Here we compare 11 films with (110) faces that contain aluminium by their density of states near the Fermi level and work function. All values come from calculations with LDA in CP2K 2026.2. We use crystal structures that PBEsol relaxed beforehand.

| crystal | crystal structure | film | DOS within 0.2 eV of the Fermi level (states/eV per atom) | work function (eV) |
|---|---|---|---|---|
| AlNi(110) | CsCl type | 14.2 Å | 0.497 | 4.871 |
| La5Al3In2Ge5(110) | – | 8 Å, In at the surface | 0.494 | 3.871 |
| MnAl(110) | P4/mmm | 7.7 Å | 0.897 | 4.669 |
| TiAl(110) | Pmmm | 9.5 Å | 1.148 | 4.399 |
| Al3CoNi2(110) | P4/mmm | 6.0 Å | 0.623 | 4.861 |
| Al2Cu(110) | antifluorite | 8.1 Å | 0.471 | 4.687 |
| MnAlCo2(110) | Heusler | 4.0 Å | 1.423 | 4.656 |
| Al2CoNi(110) | P4/mmm | 4.0 Å | 0.846 | 4.829 |
| MgCr4Al(110) | – | 8 Å, Mg at the surface | 1.163 | 4.219 |
| Ti2AlMo(110) | Heusler | 8.9 Å | 1.031 | 4.649 |
| LaAlGe(110) | – | 8 Å, Al at the surface | 0.489 | 3.744 |

We find no clear pattern between the density of states near the Fermi level and the work function in these crystals. The lowest density of states near the Fermi level belongs to Al2Cu(110) (0.471 states/eV per atom), the highest density of states near the Fermi level to MnAlCo2(110) (1.423 states/eV per atom). A similar density of states near the Fermi level, 0.497 states/eV per atom for AlNi(110) and 0.489 states/eV per atom for LaAlGe(110), does not bring a similar work function. The values are 4.871 eV and 3.744 eV.